## Computed maximum gap near the Fermi level and maximum atomic spin moment for point defects in crystals that contain lithium

Below are calculated maximum gap near the Fermi level and maximum atomic spin moment for 12 point defects in crystals that contain lithium. The values come from r2SCAN calculations run in the unnamed plane-wave code.

| crystal | crystal structure | defect | max. gap near the Fermi level (eV) | max. spin moment of an atom (μB) |
|---|---|---|---|---|
| LiNbO3 | R3c | 7.14% Te | 2.399 | 0.15 |
| LiGe2N3 | Cmc2_1 | Al-doped, cell of 36 atoms | 2.533 | 0.54 |
| Li3PS4 | I-42m | Li vacancy (site 2 of 2), cell of 31 atoms | 3.166 | 0.06 |
| LiLa2FeO6 | R-3 | La vacancy, cell of 39 atoms | 0.831 | 2.39 |
| BaLi2GeS4 | I-42m | Ba vacancy, cell of 31 atoms | 2.731 | 0.12 |
| Na3Li3CdBr8 | C2/m | Li vacancy (site 2 of 2), cell of 29 atoms | 3.919 | 0.09 |
| LiNO3 | R-3c | Li vacancy, cell of 29 atoms | 3.607 | 0.04 |
| LiSiBO4 | I-4 | Ni-doped, cell of 35 atoms | 4.073 | 1.90 |
| LiO | P6_3/mmc | middle pair of Co dopants, cell of 72 atoms | 1.038 | 2.64 |
| NaLi3H4 | Pm-3m | Na vacancy, cell of 31 atoms | 4.091 | 0.06 |
| LiH3C3N3ClO3 | R3m | S-doped, cell of 56 atoms | 2.901 | 0.52 |
| LiCrSi2O6 | C2/c | Si vacancy, cell of 39 atoms | 0.754 | 2.30 |

A larger maximum atomic spin moment mostly goes with a smaller maximum gap near the Fermi level. The trend does not hold for Ni-doped LiSiBO4 compared with the Ba vacancy in BaLi2GeS4. With a maximum atomic spin moment of 1.90 μB against 0.12 μB, Ni-doped LiSiBO4 still has the larger maximum gap near the Fermi level, 4.073 eV against 2.731 eV. Likewise, LiO (middle pair of Co dopants) has a larger maximum atomic spin moment than the Si vacancy in LiCrSi2O6 (2.64 μB vs. 2.30 μB) but the larger maximum gap near the Fermi level of the two (1.038 eV vs. 0.754 eV).